The table lists the volume per atom and density of 11 crystals that contain zinc, calculated with PBE in the unnamed code. The mean atomic mass is not a result of the calculations but follows from the formula.

<table>
<tr><th>crystal</th><th>volume per atom (Å³)</th><th>mean atomic mass (u)</th><th>density (g/cm³)</th></tr>
<tr><td>Rb3Zn (I4/mmm)</td><td>64.8</td><td>80.45</td><td>2.063</td></tr>
<tr><td>Zn2CdTe3 (P3m1)</td><td>31.7</td><td>104.33</td><td>5.463</td></tr>
<tr><td>ZnCd2Se3 (P6_3mc)</td><td>27.6</td><td>87.85</td><td>5.277</td></tr>
<tr><td>Zn2Ge3 (Pm-3m)</td><td>23.1</td><td>69.73</td><td>5.011</td></tr>
<tr><td>Zn2SiN (P4/mmm)</td><td>23.0</td><td>43.21</td><td>3.119</td></tr>
<tr><td>MgZn4O (P-3m1)</td><td>21.5</td><td>50.30</td><td>3.884</td></tr>
<tr><td>Zn5Se2S3 (I-4m2)</td><td>21.5</td><td>58.10</td><td>4.494</td></tr>
<tr><td>Zn4As3O (R-3m)</td><td>17.7</td><td>62.79</td><td>5.906</td></tr>
<tr><td>ZnO (P1)</td><td>13.5</td><td>40.69</td><td>5.012</td></tr>
<tr><td>Zn5CdO6 (P-4m2)</td><td>13.0</td><td>44.61</td><td>5.706</td></tr>
<tr><td>ZnC2 (R-3m)</td><td>12.4</td><td>29.80</td><td>3.975</td></tr>
</table>

The volume per atom ranges from 12.4 Å³ for ZnC2 to 64.8 Å³ for Rb3Zn. The table shows a tendency for the mean atomic mass to increase with the volume per atom. Zn2SiN and Zn4As3O go against this tendency: Zn2SiN has the larger volume per atom (23.0 Å³ against 17.7 Å³), yet its mean atomic mass is lower (43.21 u against 62.79 u). The 4 crystals that contain oxygen have a mean volume per atom of 16.4 Å³, the others one of 29.2 Å³.